A comparison of densities of states near the Fermi level among crystals that contain niobium

Using r2SCAN+rVV10 calculations run in VASP 6.6.1, the densities of states near the Fermi level were determined for 10 crystals that contain niobium. The results are shown below. The crystal structures were not relaxed with the method used for the properties but, in a preceding step, with r2SCAN+D3(BJ). Of the quantities in the table, the mean atomic mass is the one that follows from the formula rather than from a calculation.

| crystal | structure | mean atomic mass (u) | DOS within 0.2 eV of the Fermi level (states/eV per atom) |
|---|---|---|---|
| TaNbTe2S2 | P3m1 | 98.86 | 1.005 |
| NbSe2 | P6_3/mmc | 83.62 | 0.925 |
| NbMoS4 | Cm | 52.85 | 0.461 |
| NbSnS4 | C2/m | 56.64 | 0.422 |
| NbSnSe4 | C2/m | 87.92 | 0.406 |
| NbSnTe4 | C2/m | 120.34 | 0.399 |
| TiNbS4 | P-3m1 | 44.84 | 0.386 |
| NbTe2 | C2/m | 116.04 | 0.385 |
| NbSn2SeS5 | P3m1 | 63.29 | 0.270 |
| NbRhTe2Se2 | Pm | 101.49 | 0.144 |

The density of states near the Fermi level and the mean atomic mass do not appear to be related in any consistent way for these crystals. The two ends of the range in density of states near the Fermi level are marked by TaNbTe2S2, with 1.005 states/eV per atom, and by NbRhTe2Se2, with 0.144 states/eV per atom.